## Computed change in volume per atom, substitution energy and distance to the site's neighbours across point defects in crystals that contain niobium

We report the change in volume per atom, substitution energy and distance to the site's neighbours of 12 point defects in crystals that contain niobium. The values were obtained from r2SCAN calculations in the unnamed code.

| crystal | crystal structure | defect | change in volume (%) | substitution energy (eV) | mean distance to neighbours (Å) |
|---|---|---|---|---|---|
| HfNb3O6 | R-3 | Br-doped, cell of 40 atoms | 2.06 | 4.9 | 2.6531 |
| Zr2TaNb5N5 | Pmm2 | Sb-doped, cell of 26 atoms | 2.75 | 4.3 | 2.4651 |
| ZrHf3Nb4N8 | P-6m2 | B-doped, cell of 32 atoms | 0.98 | 2.1 | 2.2477 |
| Ta2NbGe6 | C222 | W-doped, cell of 36 atoms | -0.50 | 1.2 | 2.7733 |
| NbAl10Mo | R-3 | Si-doped, cell of 48 atoms | -0.45 | 0.6 | 2.7842 |
| Nb3Ge | Pm-3n | W-doped, cell of 32 atoms | -0.56 | 0.4 | 2.9606 |
| TiNbSi4 | F222 | Hf-doped, cell of 36 atoms | 1.13 | 0.2 | 2.8820 |
| TiNbAl2Ru4 | R-3m | Zn-doped, cell of 32 atoms | -0.01 | 1.9 | 2.6613 |
| NbW2Mo2C5 | P3m1 | Mn-doped, cell of 40 atoms | -1.03 | 1.4 | 2.1488 |
| LiNb3O8 | Cmcm | Pb-doped, cell of 48 atoms | -3.38 | 2.4 | 2.3407 |
| Ta3NbO8 | P4/mmm | In-doped, cell of 48 atoms | 10.63 | -0.3 | 2.9439 |
| Nb3In | Pm-3n | Ta-doped, cell of 32 atoms | 0.03 | 0.1 | 3.0780 |

Of all crystals listed, Br-doped HfNb3O6 has the highest substitution energy (4.9 eV), while In-doped Ta3NbO8 has the lowest substitution energy (-0.3 eV). There is a tendency for the substitution energy to be lower where the distance to the site's neighbours is larger. The tendency does not hold for Br-doped HfNb3O6 and Mn-doped NbW2Mo2C5. Although Br-doped HfNb3O6 has a larger distance to the site's neighbours, 2.6531 Å compared with 2.1488 Å, its substitution energy of 4.9 eV is higher than the 1.4 eV of Mn-doped NbW2Mo2C5. Despite a similar distance to the site's neighbours, 2.6531 Å for Br-doped HfNb3O6 and 2.6613 Å for Zn-doped TiNbAl2Ru4, the two crystals differ clearly in substitution energy: 4.9 eV against 1.9 eV.

We consider neutral defects only. Their energies are computed for atoms exchanged with the pure elements.